Mean nearest-neighbour distance, c-axis Drude plasma energy and phonon-limited resistivity at 300 K computed for crystals that contain silicon

We calculate the mean nearest-neighbour distance, c-axis Drude plasma energy and phonon-limited resistivity at 300 K of 10 crystals that contain silicon with PBEsol in the unnamed plane-wave code, and the following table reports the results.

| crystal | mean nearest-neighbour distance (Å) | c-axis Drude plasma energy (eV) | resistivity from phonons at 300 K (μΩ cm) |
|---|---|---|---|
| SrCdSi (P-6m2) | 2.856 | 2.5 | 59.2 |
| BaSi2 (R-3m) | 2.759 | 2.8 | 82.3 |
| SrSi2 (CdI2 type) | 2.648 | 2.9 | 22.8 |
| YSi2 (R-3m) | 2.577 | 3.3 | 14.8 |
| Cu3Si (I4/mmm) | 2.531 | 6.4 | 5.8 |
| LaRuSi3 (I4mm) | 2.504 | 4.9 | 23.1 |
| Pt2Si (I4/mmm) | 2.464 | 9.2 | 4.2 |
| Pd4SiGe (P4/mmm) | 2.458 | 8.4 | 7.1 |
| Nb2SiC (P-6m2) | 2.354 | 2.6 | 47.5 |
| Ni2Pd2SiGe (P4mm) | 2.337 | 3.3 | 11.0 |

Pt2Si shows the highest c-axis Drude plasma energy in the table (9.2 eV), while SrCdSi shows the lowest (2.5 eV). Crystals with a higher phonon-limited resistivity at 300 K mostly have a lower c-axis Drude plasma energy. One exception concerns LaRuSi3 and YSi2: LaRuSi3 has the higher phonon-limited resistivity at 300 K, 23.1 μΩ cm compared with 14.8 μΩ cm, but its c-axis Drude plasma energy, 4.9 eV, is higher than the 3.3 eV of YSi2.